## Formation energy and band gap of crystals that contain rubidium, calculated values

This entry collects the formation energy and band gap of 11 crystals that contain rubidium. The values are results of PBE calculations performed with GPAW 26.7.0.

| crystal | formation energy (eV/atom) | band gap (eV) |
|---|---|---|
| Rb2Cd8AsP5 (P2/m) | -0.2217 | 0.000 |
| RbFeNiAs2 (I-4m2) | -0.3514 | 0.000 |
| RbInSe (Cmcm) | -0.4885 | 0.000 |
| RbK3SeS4 (R3m) | -0.6911 | 1.357 |
| Rb2HfCdS4 (P-6m2) | -0.8865 | 0.000 |
| Rb2PdCl4 (P4/mmm) | -1.4364 | 1.556 |
| Rb4PbCl6 (R-3c) | -1.7943 | 4.328 |
| Rb2BrCl (P4mm) | -1.8592 | 4.049 |
| Cs3RbF4 (Cmmm) | -2.6289 | 5.232 |
| RbK3F4 (Cmmm) | -2.6864 | 5.799 |
| Rb2KCrF6 (Fm-3m) | -2.8137 | 2.463 |

The values of formation energy lie between -2.8137 eV/atom, found for Rb2KCrF6, and -0.2217 eV/atom, found for Rb2Cd8AsP5. A tendency is apparent: the formation energy is mostly lower in those crystals where the band gap is larger. An exception is found in Rb4PbCl6 and Rb2KCrF6. The band gap of Rb4PbCl6 is larger (4.328 eV against 2.463 eV), but its formation energy, at -1.7943 eV/atom, is higher than that of Rb2KCrF6, at -2.8137 eV/atom. Averaged over the 3 crystals that contain fluorine, the formation energy amounts to -2.7097 eV/atom. For the others, the average is -0.9661 eV/atom.